## Maximum zone-centre phonon frequency without LO shift and Young's modulus of crystals of four elements: calculated values

Using SevenNet with SevenNet-0, I calculated the maximum zone-centre phonon frequency without LO shift and Young's modulus of 17 crystals of four elements, and these are the values.

```
crystal              max. phonon at Γ, no LO shift (cm⁻¹)  Young's modulus (GPa)
La2ScAlO6 (C2/m)                                   685.60                 173.27
Sc2FeRuO6 (R3)                                     518.35                 133.02
ScCuW2O8 (P2)                                      793.74                  97.13
Hf2NiPtGe2 (R3m)                                   201.81                  84.91
CaMgAsBr (Pmm2)                                    269.90                  27.70
Ba2Hf3PbO9 (P4/mmm)                                736.57                 229.69
KLiTa2O6 (Cmmm)                                    893.57                 235.02
Gd2GaAu2P (P-6m2)                                  236.74                  55.93
Zn7HgTe2S6 (P3m1)                                  295.54                  52.29
CoPt2RuSi4 (Pm)                                    344.02                 121.53
NiPdSiGe (Pmc2_1)                                  316.23                  89.54
TiMoSi2Ge2 (F222)                                  319.37                 123.54
Ti2CdSnO6 (R3)                                     634.13                  68.10
Sr3Hf2NbO9 (P-3m1)                                 759.09                 188.77
Mg3In2GeO8 (Cm)                                    729.24                 138.45
Rb3K3Ag2O2 (P-4m2)                                 254.92                  26.98
Nb3Mo2CN4 (Amm2)                                   533.85                 335.79
```

At the top of the range in maximum zone-centre phonon frequency without LO shift is KLiTa2O6 with 893.57 cm⁻¹, at the bottom Hf2NiPtGe2 with 201.81 cm⁻¹. Broadly, the maximum zone-centre phonon frequency without LO shift rises with the Young's modulus across the table, though not in every case.

An exception to this tendency: Nb3Mo2CN4 has a Young's modulus of 335.79 GPa, above the 97.13 GPa of ScCuW2O8, but its maximum zone-centre phonon frequency without LO shift (533.85 cm⁻¹) is lower than that of ScCuW2O8 (793.74 cm⁻¹). The 9 crystals that contain oxygen have a mean maximum zone-centre phonon frequency without LO shift of 667.25 cm⁻¹, the others one of 314.68 cm⁻¹.